## Defect formation energy, maximum gap near the Fermi level, maximum shift of a host atom and outward shift of the neighbours for a set of point defects in crystals that contain sulfur

Using VASP and PBE+D3(BJ), we calculated the defect formation energy, maximum gap near the Fermi level, maximum shift of a host atom and outward shift of the neighbours of 8 point defects in crystals that contain sulfur, and the table that follows lists them for each crystal.

```
crystal,crystal structure,defect,defect formation energy (eV),max. gap near the Fermi level (eV),max. shift of a host atom (Å),mean outward shift of neighbours (Å)
HfSeS,P3m1,"S-on-Se antisite, +1% biaxial strain in the (0001) plane, cell of 27 atoms",-0.51,0.730,0.02,-0.022
In2SeS,P-3m1,"S-on-Se antisite, −1.5% biaxial strain in the (0001) plane, cell of 32 atoms",-0.27,0.827,0.03,-0.026
W2Se3S,P3m1,"Se-on-S antisite, cell of 24 atoms",0.54,0.812,0.03,0.027
WMoSe2S2,P3m1,"Se vacancy (next to 3 W), cell of 23 atoms",2.95,0.405,0.08,-0.064
PtSn2S6,P-3m1,"Sn-on-Pt antisite, cell of 36 atoms",-0.40,0.656,0.16,0.164
Bi2Sb2Te3S3,R3m,"Te-on-Sb antisite (site 1 of 2), cell of 30 atoms",1.08,0.354,0.20,0.032
Sn4Se3S5,P3m1,"S vacancy (site 1 of 5), cell of 35 atoms",1.57,0.608,0.65,0.082
ZrSnS4,P3m1,"Zr vacancy, cell of 23 atoms",6.67,1.115,0.91,0.015
```

The maximum shift of a host atom ranges from 0.02 Å for the S-on-Se antisite in HfSeS up to 0.91 Å for the Zr vacancy in ZrSnS4. On the whole, the defect formation energy rises along with the maximum shift of a host atom: where the maximum shift of a host atom is larger, the defect formation energy is usually higher too. You can see an exception in the Sn-on-Pt antisite in PtSn2S6 and the Se-on-S antisite in W2Se3S: the Sn-on-Pt antisite in PtSn2S6 has the larger maximum shift of a host atom of the two, 0.16 Å compared with 0.03 Å, and still its defect formation energy (-0.40 eV) is lower than that of the Se-on-S antisite in W2Se3S (0.54 eV). Another counterexample is found in the Te-on-Sb antisite in Bi2Sb2Te3S3 and the Se vacancy in WMoSe2S2, since the Te-on-Sb antisite in Bi2Sb2Te3S3 has the larger maximum shift of a host atom of the two (0.20 Å, compared with 0.08 Å for the Se vacancy in WMoSe2S2) and yet its defect formation energy, 1.08 eV, is lower than the 2.95 eV of the Se vacancy in WMoSe2S2. If we split the table into the 3 crystals that contain tin and the remaining ones, the mean maximum shift of a host atom is 0.57 Å for the first group and 0.07 Å for the second.

The defects are taken to be neutral, with energies given for atoms exchanged with the pure elements.